Calculated distance to the site's neighbours and substitution energy for lead-doped crystals

For 17 lead-doped crystals I calculated the distance to the site's neighbours and substitution energy with PBEsol, using VASP. The results are in the table.

| crystal | crystal structure | defect | mean distance to neighbours (Å) | substitution energy (eV) |
|---|---|---|---|---|
| TlPt5Si | P4/mmm | Pb-doped, +2.25% biaxial strain in the (001) plane, cell of 28 atoms | 2.90 | −0.36 |
| PtBi | NiAs type | Pb-doped, cell of 32 atoms | 2.87 | 0.04 |
| Zr2Ag | I4/mmm | Pb-doped, cell of 27 atoms | 3.11 | 0.13 |
| Zr10Sn7 | P-31m | Pb-doped, cell of 34 atoms | 2.83 | 0.81 |
| Cu2HgSnS4 | I-42m | Pb-doped, cell of 32 atoms | 2.58 | 0.86 |
| Al4GaSb4P | R3m | Pb-doped, cell of 40 atoms | 2.83 | 0.92 |
| LaAlSi | I4_1md | Pb-doped, cell of 30 atoms | 2.62 | 1.10 |
| Mn2CoNiSb2 | R3m | Pb-doped, cell of 24 atoms | 2.58 | 1.47 |
| AlBSb2 | R3m | Pb-doped, cell of 28 atoms | 2.82 | 1.54 |
| SrAgAs | P6_3/mmc | Pb-doped, cell of 24 atoms | 2.82 | 1.55 |
| Ga2InN3 | P6_3mc | Pb-doped, cell of 36 atoms | 2.20 | 2.25 |
| Sr2ZrSnO6 | I4/m | Pb-doped, cell of 30 atoms | 2.75 | 4.22 |
| MgVCrO4 | Imma | Pb-doped, cell of 28 atoms | 2.33 | 5.01 |
| HfSiS | P4/nmm | Pb-doped, −1% biaxial strain in the (001) plane, cell of 24 atoms | 2.84 | 5.14 |
| NiSi2 | fluorite | Pb-doped, cell of 48 atoms | 2.70 | 6.16 |
| ZrTi3N4 | Pm-3m | Pb-doped, cell of 32 atoms | 2.21 | 8.85 |
| BN | zinc blende | Pb-doped, cell of 54 atoms | 1.98 | 16.14 |

There was a general tendency for a larger distance to the site's neighbours to go with a lower substitution energy. One exception was Pb-doped HfSiS: its distance to the site's neighbours was larger than that of Pb-doped Cu2HgSnS4 (2.84 Å against 2.58 Å), yet its substitution energy was higher (5.14 eV against 0.86 eV). The smallest distance to the site's neighbours belonged to Pb-doped BN (1.98 Å) and the largest distance to the site's neighbours to Pb-doped Zr2Ag (3.11 Å).

Defect energies were computed for neutral defects, with atoms exchanged with the pure elements.